# Calculated values of surface energy and mean nearest-neighbour distance for films with (001) faces that contain copper

The surface energy and mean nearest-neighbour distance of 9 films with (001) faces that contain copper were computed at the MEAM level with LAMMPS. The table below gives the results.

| crystal | crystal structure | film | surface energy (J/m²) | mean nearest-neighbour distance (Å) |
|---|---|---|---|---|
| Cu5Pt(001) | P2/m | 12.5 Å | 1.1 | 2.55 |
| Cu2Pt(001) | Immm | 11.9 Å | 1.3 | 2.55 |
| CoCu2(001) | I4/mmm | 5.6 Å | 1.4 | 2.49 |
| NiCu4(001) | C2/m | 5.4 Å | 1.4 | 2.48 |
| CoCu3(001) | Cmcm | 5.3 Å | 1.5 | 2.50 |
| Co3Cu2(001) | Immm | 12.6 Å | 1.5 | 2.46 |
| Co2Cu(001) | C2/m | 11.3 Å | 1.6 | 2.47 |
| NiCu(001) | C2/m | 11.5 Å | 1.7 | 2.48 |
| Ni2Cu3(001) | C2/m | 12.1 Å | 1.8 | 2.47 |

In general, the surface energy was lower where the mean nearest-neighbour distance was larger. NiCu(001) (mean nearest-neighbour distance 2.48 Å, surface energy 1.7 J/m²) and Co3Cu2(001) (mean nearest-neighbour distance 2.46 Å, surface energy 1.5 J/m²) did not fit: the crystal with the larger mean nearest-neighbour distance had the higher surface energy.